**Computed Fermi velocity and density of states near the Fermi level across crystals that contain indium**

For 9 crystals that contain indium, we calculated the Fermi velocity and density of states near the Fermi level with PW91 as implemented in FLEUR. Structural relaxation was carried out earlier with a separate method, PBE. The mean atomic mass follows from the formula alone and does not come from the calculations.

<table>
<tr><th>crystal</th><th>structure</th><th>mean Fermi velocity (×10⁵ m/s)</th><th>mean atomic mass (u)</th><th>DOS within 0.2 eV of the Fermi level (states/eV per atom)</th></tr>
<tr><td>InNi3</td><td>Cu3Au type</td><td>2.24</td><td>72.72</td><td>1.06</td></tr>
<tr><td>InPt3</td><td>Cu3Au type</td><td>3.86</td><td>175.01</td><td>0.78</td></tr>
<tr><td>InAg</td><td>P4/mmm</td><td>12.45</td><td>111.34</td><td>0.35</td></tr>
<tr><td>InAgSO</td><td>P3m1</td><td>2.78</td><td>67.69</td><td>0.42</td></tr>
<tr><td>InCuPtSn</td><td>F-43m</td><td>7.66</td><td>123.04</td><td>0.48</td></tr>
<tr><td>ScInCu2</td><td>Heusler</td><td>6.03</td><td>71.72</td><td>0.38</td></tr>
<tr><td>InCo2Cu</td><td>P3m1</td><td>2.90</td><td>74.06</td><td>0.84</td></tr>
<tr><td>InAg2</td><td>R-3m</td><td>11.03</td><td>110.19</td><td>0.33</td></tr>
<tr><td>InSi</td><td>I-4m2</td><td>10.06</td><td>71.45</td><td>0.50</td></tr>
</table>

There is a tendency for the density of states near the Fermi level to be lower where the Fermi velocity is higher. InPt3 and InAgSO run against this tendency. InPt3 has the higher Fermi velocity of the two (3.86 ×10⁵ m/s against 2.78 ×10⁵ m/s), yet its density of states near the Fermi level is higher (0.78 states/eV per atom against 0.42 states/eV per atom). The highest Fermi velocity in the table belongs to InAg, at 12.45 ×10⁵ m/s, and the lowest Fermi velocity to InNi3, at 2.24 ×10⁵ m/s.